### Bulk modulus and density for crystals that contain copper

This table holds calculated bulk modulus and density for 13 crystals that contain copper. The method was MACE-MPA-0, and the program was MACE 0.3.16.

| crystal | structure | bulk modulus (GPa) | density (g/cm³) |
|---|---|---|---|
| HfZnCu2Se4 | I-42m | 59 | 6.023 |
| InCu7O4 | P2/m | 67 | 6.059 |
| ScGaCu2S4 | I-42m | 70 | 3.782 |
| LiCuAg6O4 | I222 | 76 | 7.336 |
| Cu4PbP10 | R3m | 81 | 4.569 |
| Al4CuPt | P4/mmm | 106 | 5.929 |
| Cu3AgPt | R3m | 140 | 11.614 |
| Al3NiCuRh | Amm2 | 147 | 6.368 |
| AlCo2Cu | C2/c | 157 | 7.427 |
| NiCu2Pt | R-3m | 169 | 12.258 |
| Co2NiCu2 | R3m | 169 | 8.896 |
| Ta3Co2Cu | P4/mmm | 181 | 13.857 |
| Co2Ni3Cu | Cm | 183 | 8.905 |

In most cases, where the bulk modulus is higher, the density is higher. Not all pairs follow the trend. Cu4PbP10 has a higher bulk modulus than InCu7O4 (81 GPa vs. 67 GPa). Its density is lower, though: 4.569 g/cm³ vs. 6.059 g/cm³.

ScGaCu2S4 and HfZnCu2Se4 are another exception. ScGaCu2S4 has the higher bulk modulus, 70 GPa against 59 GPa. Yet its density is lower, 3.782 g/cm³ against 6.023 g/cm³. Split the table by whether the crystals contain cobalt. The 4 that do have a mean bulk modulus of 172 GPa. The others have 102 GPa.